We compute the net spin moment per atom, density and mean nearest-neighbour distance of 11 crystals of space group P4/mmm with PBE, using the unnamed code, and collect the results in the table below. We derive the mean atomic mass from each formula, independently of the calculations. Calculations of this kind leave open whether each of these crystals can be synthesised. Some of them exist only as computed structures.

| crystal | net moment per atom (μB) | density (g/cm³) | mean atomic mass (u) | mean nearest-neighbour distance (Å) |
|---|---|---|---|---|
| MnFeW2 | 0.6 | 14.62 | 119.62 | 2.60 |
| Ta2MnFe | 0.2 | 13.68 | 118.17 | 2.65 |
| Co2Ir2C | 0.9 | 14.35 | 102.86 | 2.11 |
| KGdIr2S6 | 0.7 | 6.28 | 77.31 | 2.52 |
| ZnFe2Co | 1.7 | 8.17 | 59.00 | 2.56 |
| Ba2ZrMnO6 | 0.3 | 6.33 | 51.68 | 2.16 |
| Zn2Co6BN | 0.3 | 7.98 | 50.92 | 2.01 |
| Mn6Zn2BN | 1.4 | 6.86 | 48.52 | 2.08 |
| CsYCr2O6 | 0.4 | 5.97 | 42.18 | 2.07 |
| CsLiCoF4 | 0.0 | 3.84 | 39.25 | 2.19 |
| KLaV2O6 | 0.2 | 5.40 | 37.59 | 2.07 |

The mean atomic mass and the mean nearest-neighbour distance follow a common trend: where the mean atomic mass is higher, the mean nearest-neighbour distance is usually larger too. Compared with CsLiCoF4, Zn2Co6BN has a higher mean atomic mass (50.92 u against 39.25 u), yet a smaller mean nearest-neighbour distance (2.01 Å against 2.19 Å), contrary to the trend. The trend also fails for Co2Ir2C relative to ZnFe2Co. For Co2Ir2C we obtain a mean atomic mass of 102.86 u and a mean nearest-neighbour distance of 2.11 Å, and for ZnFe2Co the values are 59.00 u and 2.56 Å. Thus Co2Ir2C has the higher mean atomic mass but the smaller mean nearest-neighbour distance. The mean nearest-neighbour distance ranges from 2.01 Å for Zn2Co6BN to 2.65 Å for Ta2MnFe.